# Calculated density and volume per atom for a set of crystals of space group Pm that contain arsenic

For 9 crystals of space group Pm that contain arsenic, the density and volume per atom given here were obtained from calculations with PBEsol, performed in the unnamed plane-wave code. Unlike the other quantities, the mean atomic mass is determined by the formula alone and was not calculated.

```
crystal        mean atomic mass (u)  density (g/cm³)  volume per atom (Å³)
Sc3B5AsP7                     30.04              3.3                  14.9
TaNbAs2O10                    41.69              5.5                  12.5
Si5SnAs8                      61.32              4.4                  23.3
Al4Ga4Sb3As5                  70.42              4.7                  24.9
AlGa2InAs4                    72.62              5.0                  24.0
GaIn3As2P2                    78.25              5.1                  25.3
NbMo3As4                      85.06              8.7                  16.3
In6SbAs3P2                    91.45              5.4                  28.2
Ga2In2BiSbAs2                106.21              6.1                  29.1
```

The mean atomic mass and the volume per atom vary largely in the same direction: a higher mean atomic mass usually coincides with a larger volume per atom. One deviation concerns NbMo3As4 and Al4Ga4Sb3As5. The mean atomic mass is higher for NbMo3As4, at 85.06 u against 70.42 u, but the volume per atom of NbMo3As4, 16.3 Å³, is smaller than that of Al4Ga4Sb3As5, 24.9 Å³. Taken as a group, the 4 crystals that contain indium reach a mean volume per atom of 26.6 Å³. The mean for the rest of the table is 18.4 Å³. Of all the entries, Ga2In2BiSbAs2 shows the largest volume per atom (29.1 Å³), while TaNbAs2O10 shows the smallest volume per atom (12.5 Å³).